# Selected crystals of space group P-42_1m: calculated transverse speed of sound, elastic constant C44, elastic constant C33 and elastic constant C13

Values of transverse speed of sound, elastic constant C44, elastic constant C33 and elastic constant C13 are given for 6 crystals of space group P-42_1m. They were obtained from SevenNet-l3i5 calculations run in SevenNet.

```
crystal     transverse speed of sound (km/s)  C44 (GPa)  C33 (GPa)  C13 (GPa)
Sr2CdSi2O7                              2.63         22     100.85      43.77
MgZnF4                                  3.24         41     178.26      69.16
HfVO4                                   3.43         76     349.28     157.85
GeSnO4                                  3.98        100     434.52     139.64
ZrGeO4                                  4.17         94     420.48     144.05
SnSiO4                                  4.61        118     523.74     159.16
```

Crystals with a higher elastic constant C44 tend to have a higher transverse speed of sound. Counter to this, GeSnO4 combines a higher elastic constant C44 than ZrGeO4 (100 GPa against 94 GPa) with a lower transverse speed of sound (3.98 km/s against 4.17 km/s). Of the crystals listed, SnSiO4 has the highest transverse speed of sound (4.61 km/s) and Sr2CdSi2O7 the lowest (2.63 km/s).